We calculate the density, formation energy and mean nearest-neighbour distance of 8 crystals with the rock-salt structure that contain oxygen with SevenNet-0, using SevenNet, and collect the results in the table below. You do not need a calculation for the mean atomic mass, since the formula already gives it.

```
crystal	mean atomic mass (u)	density (g/cm³)	formation energy (eV/atom)	mean nearest-neighbour distance (Å)
CdO	64.20	7.8	-1.045	2.3918
CuO	39.77	6.9	-0.445	2.1186
ZnO	40.69	6.6	-1.336	2.1675
YO	52.45	6.1	-2.821	2.4305
BaO	76.66	5.8	-2.562	2.8033
SrO	51.81	4.9	-2.761	2.6042
MgO	20.15	3.5	-2.726	2.1273
CaO	28.04	3.3	-2.988	2.4192
```

The mean nearest-neighbour distance ranges from 2.1186 Å for CuO up to 2.8033 Å for BaO. In general, a higher mean atomic mass goes with a larger mean nearest-neighbour distance in this table. Compare CdO and SrO: the mean atomic mass is 64.20 u for CdO and 51.81 u for SrO, while the mean nearest-neighbour distance is 2.3918 Å and 2.6042 Å. So CdO has the higher mean atomic mass but a smaller mean nearest-neighbour distance.